Lattice parameter c, maximum zone-centre phonon frequency without LO shift and lattice parameter b of crystals of space group Amm2 that contain arsenic

Each row of the table belongs to one of 11 crystals of space group Amm2 that contain arsenic and shows its lattice parameter c, maximum zone-centre phonon frequency without LO shift and lattice parameter b, as the unnamed code calculates them with PBEsol.

| crystal | c (Å) | max. phonon at Γ, no LO shift (cm⁻¹) | b (Å) |
|---|---|---|---|
| In4Sb3As | 12.83 | 193.5 | 9.072 |
| GaIn3SbAs3 | 12.20 | 214.7 | 8.629 |
| Ga4Sb3As | 12.00 | 231.7 | 8.491 |
| AlIn3BiAs3 | 12.32 | 292.4 | 8.692 |
| Al2In2BiAs3 | 12.08 | 334.1 | 8.583 |
| Ga4As3P | 11.19 | 340.0 | 7.926 |
| Al4Sb3As | 12.08 | 347.7 | 8.543 |
| Ga3AlAs4 | 11.32 | 361.8 | 8.011 |
| Al4SbAs3 | 11.56 | 370.4 | 8.207 |
| Al2In2As3P | 11.64 | 386.1 | 8.218 |
| B4Sb3As | 10.24 | 664.2 | 7.233 |

In most cases, a crystal with a larger lattice parameter b shows a lower maximum zone-centre phonon frequency without LO shift. Al2In2As3P runs against this tendency: its lattice parameter b is larger than that of Ga4As3P (8.218 Å against 7.926 Å), yet its maximum zone-centre phonon frequency without LO shift is higher (386.1 cm⁻¹ against 340.0 cm⁻¹). Another exception comes from Al2In2BiAs3 and Ga4Sb3As. The lattice parameter b of Al2In2BiAs3 is larger (8.583 Å versus 8.491 Å), yet Al2In2BiAs3 has a higher maximum zone-centre phonon frequency without LO shift than Ga4Sb3As, with 334.1 cm⁻¹ compared with 231.7 cm⁻¹. When one element moves down its group and the rest stays the same, the maximum zone-centre phonon frequency without LO shift decreases each time: B4Sb3As 664.2 cm⁻¹, Al4Sb3As 347.7 cm⁻¹, Ga4Sb3As 231.7 cm⁻¹, In4Sb3As 193.5 cm⁻¹.